13 crystals of space group P3m1 were calculated with PET-OMat-S in UPET 0.3.1. The table gives their longitudinal speed of sound and Debye temperature.

| crystal | longitudinal speed of sound (km/s) | elastic Debye temperature (K) |
|---|---|---|
| In2Ni2Bi | 3.03 | 131.9 |
| Ge11Pb5 | 3.33 | 196.3 |
| Al2InSb3 | 4.04 | 231.9 |
| In2AsP | 4.22 | 257.1 |
| Al3CuAg | 4.79 | 267.3 |
| In2CS | 4.49 | 299.1 |
| AlGa2SbAs2 | 4.60 | 299.1 |
| MgZn2SeS2 | 4.98 | 306.1 |
| Ni3PtSiGe | 4.93 | 311.9 |
| NiCuAg | 4.60 | 319.6 |
| Al2Ga6AsP7 | 6.08 | 421.4 |
| NbMoN2 | 8.20 | 714.7 |
| MgSiN2 | 9.27 | 788.3 |

The longitudinal speed of sound and the Debye temperature tend to increase together across the table. Counterexample: MgZn2SeS2, longitudinal speed of sound 4.98 km/s, Debye temperature 306.1 K, against NiCuAg, longitudinal speed of sound 4.60 km/s, Debye temperature 319.6 K. The longitudinal speed of sound is higher for MgZn2SeS2, the Debye temperature lower.